Substitution energy and gap between filled and empty levels computed for a set of nitrogen-doped crystals that contain oxygen

The table lists the substitution energy and gap between filled and empty levels of 9 nitrogen-doped crystals that contain oxygen, calculated with PBEsol in the unnamed code.

| crystal | crystal structure | defect | substitution energy (eV) | gap between filled and empty levels (eV) |
|---|---|---|---|---|
| ThO2 | fluorite | N-doped, cell of 24 atoms | 5.77 | 0.00 |
| LiNbO3 | R-3 | N-doped, cell of 40 atoms | 5.40 | 0.64 |
| Ca2GeO4 | P2_1/c | N-doped, cell of 28 atoms | 5.31 | 0.45 |
| Mg3Zn2O5 | R-3m | N-doped, cell of 40 atoms | 5.03 | 0.00 |
| MgSb2O6 | P4_2/mnm | N-doped, cell of 36 atoms | 4.64 | 0.82 |
| SnO2 | P4_2/mnm | N-doped, cell of 48 atoms | 4.58 | 0.89 |
| Zn4SiSnO8 | F-43m | N-doped, cell of 56 atoms | 4.47 | 0.00 |
| InAgSe2O8 | C2/m | N-doped, cell of 48 atoms | 4.12 | 0.00 |
| Ni3TeO6 | R3 | N-doped, cell of 40 atoms | 2.75 | 0.02 |

In these results, substitution energy and gap between filled and empty levels did not appear to be related in any clear way.

Each defect was neutral, and its energy was calculated for atoms exchanged with the pure elements.